Elastic constant C44, elastic constant C11, formation energy and minimum optical phonon frequency across crystals that contain indium

This brief covers 16 crystals that contain indium. For each, it gives elastic constant C44, elastic constant C11, formation energy and minimum optical phonon frequency. The values come from PET-OMAD-S calculations run in UPET.

| crystal | structure | C44 (GPa) | C11 (GPa) | formation energy (eV/atom) | min. optical phonon at Γ (cm⁻¹) |
|---|---|---|---|---|---|
| AlIn5Sb4P2 | P3m1 | 19 | 74.77 | -0.086 | 23.5 |
| InBSb2 | P3m1 | 24 | 70.12 | 0.415 | 37.9 |
| Y4InPd4Bi | P4/m | 38 | 126.49 | -0.908 | 57.9 |
| Ga2In3Sb4N | R3m | 16 | 67.69 | 0.081 | 20.6 |
| AlInPt | half-Heusler | 28 | 150.16 | -0.587 | 163.1 |
| Na2InPb | F-43m | 9 | 22.20 | -0.138 | 69.8 |
| Lu3InC | Pm-3m | 58 | 192.60 | -0.572 | 82.9 |
| In3Au2Sb | R3m | 8 | 81.89 | -0.174 | 22.3 |
| Ga2InAs3 | I-4m2 | 40 | 106.83 | -0.258 | 52.2 |
| InPt3 | Cu3Au type | 81 | 256.87 | -0.369 | 107.8 |
| Al2InN3 | I-4m2 | 114 | 312.60 | -0.940 | 153.6 |
| LuInCu2 | Heusler | 49 | 126.87 | -0.285 | 107.5 |
| In5BiSb4 | I-4m2 | 27 | 75.40 | -0.049 | 30.7 |
| LiIn2CuS4 | I-4 | 29 | 67.60 | -0.728 | 75.3 |
| LaIn3 | Cu3Au type | 30 | 89.32 | -0.468 | 72.4 |
| Ga2In5Sb7 | R3m | 19 | 73.61 | -0.074 | 21.2 |

The minimum optical phonon frequency and the formation energy tend to move in opposite directions. Crystals with a higher minimum optical phonon frequency mostly have a lower formation energy. InPt3 and Y4InPd4Bi form an exception. InPt3 has a higher minimum optical phonon frequency (107.8 cm⁻¹ against 57.9 cm⁻¹). Its formation energy is higher all the same (-0.369 eV/atom against -0.908 eV/atom). Another departure involves InBSb2 and In3Au2Sb. With 37.9 cm⁻¹, InBSb2 exceeds the 22.3 cm⁻¹ of In3Au2Sb in minimum optical phonon frequency. The formation energy of InBSb2 still does not follow. At 0.415 eV/atom, it is higher than the -0.174 eV/atom of In3Au2Sb. The highest formation energy belongs to InBSb2, at 0.415 eV/atom. The lowest belongs to Al2InN3, at -0.940 eV/atom. Mean formation energy: 0.019 eV/atom for the 6 crystals that contain antimony, -0.525 eV/atom for all others.